Table of band gap and effective electron mass for crystals of space group P1

For 8 crystals of space group P1, LDA calculations in SIESTA yield the band gap and effective electron mass shown in the table.

```
crystal       band gap (eV)  electron mass (mₑ)
Sc2TaNbO8              2.69                1.40
AlGa2In2As5            0.42                0.03
Si3GeSe4S4             1.65                0.63
Mg2Zn2Br3Cl5           3.87                0.36
YSc2GaN4               0.53                0.27
AlGaIn2As2P2           0.60                0.07
SnPb2O4                1.82                1.04
Al3Ga4As7              1.15                0.07
```

At 1.40 mₑ, the effective electron mass of Sc2TaNbO8 is the largest in the set. AlGa2In2As5 has the smallest, 0.03 mₑ. A larger effective electron mass usually goes with a larger band gap in this set.

The trend fails for SnPb2O4 against Mg2Zn2Br3Cl5: SnPb2O4 leads in effective electron mass (1.04 mₑ against 0.36 mₑ), but its band gap is smaller (1.82 eV against 3.87 eV). For the 4 crystals that contain gallium, the effective electron mass averages 0.11 mₑ. The rest average 0.86 mₑ.